### Calculated maximum atomic orbital moment and maximum atomic spin moment of crystals that contain aluminium

Consider the following 14 crystals that contain aluminium. Their maximum atomic orbital moment and maximum atomic spin moment were calculated using VASP 6.6.1 at the PBEsol+SOC level, and the results are given in the table. The crystal structures had been relaxed beforehand with r2SCAN. The mean atomic mass listed here is fixed by the formula and is not part of the computed data.

```json
[
  {"crystal": "Mn2AlCo", "structure": "F-43m", "max. orbital moment of an atom (μB)": 0.059, "mean atomic mass (u)": 48.95, "max. spin moment of an atom (μB)": 3.05},
  {"crystal": "AlFeAu2O4", "structure": "R-3m", "max. orbital moment of an atom (μB)": 0.060, "mean atomic mass (u)": 67.60, "max. spin moment of an atom (μB)": 3.01},
  {"crystal": "MnAlCo2", "structure": "P4/mmm", "max. orbital moment of an atom (μB)": 0.021, "mean atomic mass (u)": 49.95, "max. spin moment of an atom (μB)": 2.82},
  {"crystal": "AlGaFe2Co4", "structure": "P4/mmm", "max. orbital moment of an atom (μB)": 0.052, "mean atomic mass (u)": 55.52, "max. spin moment of an atom (μB)": 2.74},
  {"crystal": "AlGaFe2Co4", "structure": "P4/nmm", "max. orbital moment of an atom (μB)": 0.052, "mean atomic mass (u)": 55.52, "max. spin moment of an atom (μB)": 2.74},
  {"crystal": "AlFeCo2", "structure": "Heusler", "max. orbital moment of an atom (μB)": 0.051, "mean atomic mass (u)": 50.17, "max. spin moment of an atom (μB)": 2.70},
  {"crystal": "MnAlCo2", "structure": "Heusler", "max. orbital moment of an atom (μB)": 0.015, "mean atomic mass (u)": 49.95, "max. spin moment of an atom (μB)": 2.63},
  {"crystal": "Cr5AlSi4", "structure": "P4/mmm", "max. orbital moment of an atom (μB)": 0.009, "mean atomic mass (u)": 39.93, "max. spin moment of an atom (μB)": 1.96},
  {"crystal": "TaAlCo2", "structure": "Heusler", "max. orbital moment of an atom (μB)": 0.055, "mean atomic mass (u)": 81.45, "max. spin moment of an atom (μB)": 0.97},
  {"crystal": "Al8FeRuOs2", "structure": "Pm", "max. orbital moment of an atom (μB)": 0.022, "mean atomic mass (u)": 62.77, "max. spin moment of an atom (μB)": 0.82},
  {"crystal": "Al4FeOs", "structure": "Pmc2_1", "max. orbital moment of an atom (μB)": 0.010, "mean atomic mass (u)": 59.00, "max. spin moment of an atom (μB)": 0.37},
  {"crystal": "Al6Co3PtRu2", "structure": "P4/mmm", "max. orbital moment of an atom (μB)": 0.011, "mean atomic mass (u)": 61.33, "max. spin moment of an atom (μB)": 0.25},
  {"crystal": "Ti2Al5Ag", "structure": "Amm2", "max. orbital moment of an atom (μB)": 0.001, "mean atomic mass (u)": 42.31, "max. spin moment of an atom (μB)": 0.19},
  {"crystal": "AlNiCu3", "structure": "Cm", "max. orbital moment of an atom (μB)": 0.015, "mean atomic mass (u)": 55.26, "max. spin moment of an atom (μB)": 0.18}
]
```

The maximum atomic spin moment and the maximum atomic orbital moment broadly rise together: the crystals with a larger maximum atomic spin moment are, for the most part, those with a larger maximum atomic orbital moment. Compare MnAlCo2 (P4/mmm) with TaAlCo2: MnAlCo2 (P4/mmm) has the larger maximum atomic spin moment, 2.82 μB as against 0.97 μB, and yet its maximum atomic orbital moment (0.021 μB) is smaller than that of TaAlCo2 (0.055 μB). A further case runs against the trend. For Cr5AlSi4 the maximum atomic spin moment is 1.96 μB and for AlNiCu3 it is 0.18 μB, so Cr5AlSi4 has the larger maximum atomic spin moment. Even so, the maximum atomic orbital moment of Cr5AlSi4, 0.009 μB, is smaller than the 0.015 μB of AlNiCu3. Looking down the maximum atomic spin moment column, the values run from 0.18 μB for AlNiCu3 up to 3.05 μB for Mn2AlCo.